## Calculated change in volume per atom and distance to the site's neighbours of point defects in crystals that contain germanium

The following values of change in volume per atom and distance to the site's neighbours for 15 point defects in crystals that contain germanium are calculated, not measured. The calculations used PBE as implemented in GPAW 26.7.0.

| crystal | crystal structure | defect | change in volume (%) | mean distance to neighbours (Å) |
|---|---|---|---|---|
| SiGe5 | I-4m2 | As-doped, cell of 30 atoms | 1.94 | 2.5530 |
| Si4Ge3Sn | Cm | Ga-doped, cell of 32 atoms | -1.36 | 2.4604 |
| Si2Ge5Sn | P3m1 | Bi-doped, cell of 32 atoms | 1.28 | 2.7120 |
| Ti2GeC | P6_3/mmc | Sc-doped, cell of 32 atoms | 1.31 | 2.2337 |
| Ge7Sn | I-42m | As-doped, cell of 32 atoms | -0.38 | 2.5800 |
| Si2Ge | Cm | 12.5% Mg | 4.74 | 2.6536 |
| SiGe3 | Cm | Al-doped, cell of 24 atoms | 0.53 | 2.4613 |
| CaBe2Ge2 | P4/nmm | Hf-doped, cell of 40 atoms | -1.48 | 3.0747 |
| SiGe2Pb | P-4m2 | 25% Ga | -4.08 | 2.5182 |
| Si5Ge3SnC3 | P3m1 | As-doped, cell of 36 atoms | -0.41 | 2.3692 |
| SiGe | Cm | As-doped, cell of 36 atoms | -0.03 | 2.5113 |
| Si5Ge | P3m1 | 10% In | 4.64 | 2.6229 |
| GeSnSe4 | I-4 | In-doped, +1.5% biaxial strain in the (001) plane, cell of 30 atoms | -0.27 | 2.6327 |
| Ge2N2O | Cmc2_1 | 16.7% H | 1.64 | 1.7693 |
| Si4Ge | Cm | 25% Ga | 0.37 | 2.4456 |

Knowing the change in volume per atom of a crystal in this set gives little indication of its distance to the site's neighbours. The change in volume per atom ranges from -4.08 % for SiGe2Pb with 25% Ga to 4.74 % for Si2Ge with 12.5% Mg.